We calculated the formation energy, density and mean nearest-neighbour distance of 19 crystals of space group P-43m with MACE-MPA-0 in MACE 0.3.16 and give the results in the table. Mean atomic masses are given for comparison. They follow from the formula and are not an output of the calculations. Some of these crystals exist only on paper. Calculations like these do not show which of them can be made.

```
crystal      formation energy (eV/atom)  mean atomic mass (u)  density (g/cm³)  mean nearest-neighbour distance (Å)
NbCu3S4                         −0.6107                 51.47            4.003                                 2.35
Al3BN4                          −1.1821                 18.47            3.246                                 1.75
TiNb3O8                         −2.6247                 37.88            5.828                                 2.00
Al3InAs4                        −0.4108                 61.93            4.154                                 2.51
Zr3Ge4Sn                         0.2856                 85.36            4.804                                 2.66
KLi7O4                          −1.6126                 12.64            2.062                                 2.09
MgIn4P4O                         0.0186                 62.35            4.946                                 2.36
Ga3In5Ni4                       −0.1641                 84.84            7.561                                 2.61
Cd4Te3Se                        −0.5173                113.93            5.402                                 2.78
KLi4Ag3S4                       −0.7270                 43.23            3.600                                 2.63
Zn4SO3                          −1.3194                 42.70            5.069                                 2.06
Ti4CoIr3Sb4                     −0.7021                109.51            9.586                                 2.60
Li4Zn4AsP3                      −0.5433                 38.09            3.871                                 2.51
Cu4SO                           −0.2661                 50.37            5.064                                 1.91
SiGe7                            0.0039                 67.06            4.866                                 2.44
Ta4Fe4Bi3Sb                      0.1641                141.32           13.278                                 2.57
Ti4Pt4SiGe3                     −0.8900                101.48            9.491                                 2.57
NaLi7O4                         −1.7812                 11.30            2.045                                 2.05
GaAl3As4                        −0.4553                 56.29            3.981                                 2.48
```

Of the crystals in the table, Ta4Fe4Bi3Sb has the highest density, 13.278 g/cm³, and NaLi7O4 the lowest, 2.045 g/cm³. Sorting by density roughly sorts by mean atomic mass as well, in the same direction. Compare TiNb3O8 and Al3InAs4: the density is 5.828 g/cm³ for TiNb3O8 and 4.154 g/cm³ for Al3InAs4, while the mean atomic mass is 37.88 u and 61.93 u. So here the higher density goes with the lower mean atomic mass. Volume per atom: 24.8 Å³ for Al3InAs4, 10.8 Å³ for TiNb3O8. This explains why Al3InAs4 is the less dense of the two although its atoms are heavier. Density is mass over volume, and here the volume wins. Zn4SO3 and Zr3Ge4Sn likewise do not follow the pattern. Zn4SO3 has a higher density than Zr3Ge4Sn (5.069 g/cm³ and 4.804 g/cm³), while its mean atomic mass is lower, at 42.70 u for Zn4SO3 and 85.36 u for Zr3Ge4Sn. Compared with Zn4SO3, the crystal Zr3Ge4Sn is less dense despite its heavier atoms. The explanation lies in the volume per atom, 29.5 Å³ for Zr3Ge4Sn and 14.0 Å³ for Zn4SO3. Density divides the mean atomic mass by this volume, so the roomier packing gives the lower value. Split by whether they contain titanium, the crystals give mean densities of 8.302 g/cm³ (the 3 that do) and 4.872 g/cm³ (the rest).